**Computed net spin moment per atom and band gap for crystals that contain sodium**

For 6 crystals that contain sodium, the table gives the net spin moment per atom and band gap as calculated with r2SCAN+rVV10 in the unnamed plane-wave code. We use crystal structures that were previously relaxed with PBEsol. The mean atomic mass is fixed by the formula and needs no calculation.

```
crystal     structure  net moment per atom (μB)  mean atomic mass (u)  band gap (eV)
Na6MnCl8        Fm-3m                     0.333                  31.8            3.7
NaLiCr2F8        Immm                     0.500                  23.8            2.7
Na2Cu2TeO6       C2/m                     0.000                  36.1            1.6
Na2Cu2WO6        C2/m                     0.000                  41.2            1.5
Na2Cu2MoO6       C2/m                     0.000                  33.2            1.4
Na4Mn4As3P       Pmm2                     0.803                  47.3            0.0
```

For the 3 crystals that contain copper, we find a mean net spin moment per atom of 0.000 μB. The remaining crystals average 0.545 μB. No consistent trend links the net spin moment per atom to the mean atomic mass among the crystals listed.